The gap between filled and empty levels and maximum atomic spin moment in the following table were computed in VASP 6.6.1 with HSE06, for 12 point defects in crystals that contain oxygen. The crystal structures were relaxed beforehand with a different method, r2SCAN.

| crystal | crystal structure | defect | gap between filled and empty levels (eV) | max. spin moment of an atom (μB) |
|---|---|---|---|---|
| Ba2LaTaO6 | R-3 | Ti-doped, cell of 40 atoms | 0.0 | 0.15 |
| YScTa2O8 | P2 | Li interstitial, cell of 25 atoms | 0.0 | 0.20 |
| In2O3 | R-3c | 6.25% Li | 0.2 | 0.23 |
| SnO2 | P4_2/mnm | Zn-doped, cell of 24 atoms | 0.2 | 0.29 |
| SiCO4 | P2_1 | Al-doped, cell of 24 atoms | 0.6 | 0.31 |
| Ba2ScTaO6 | P4/mmm | Ba vacancy, cell of 29 atoms | 0.0 | 0.32 |
| SiO2 | P3_221 | 8.33% Li | 1.3 | 0.71 |
| MgTa2O6 | P4_2/mnm | Cu-doped, cell of 36 atoms | 3.3 | 0.78 |
| ZnGeO3 | R-3 | Cu-doped, cell of 40 atoms | 3.2 | 0.81 |
| Si2N2O | Cmc2_1 | V-doped, cell of 40 atoms | 3.0 | 0.97 |
| LiNbO3 | R3c | Re-doped, cell of 40 atoms | 1.2 | 1.61 |
| CrClO | – | 12.5% N, sheet | 1.5 | 2.91 |

Crystals with a larger maximum atomic spin moment mostly have a larger gap between filled and empty levels as well. Re-doped LiNbO3 and Cu-doped MgTa2O6 go against this. The maximum atomic spin moment of Re-doped LiNbO3 is larger (1.61 μB against 0.78 μB), but its gap between filled and empty levels is smaller than that of Cu-doped MgTa2O6 (1.2 eV against 3.3 eV).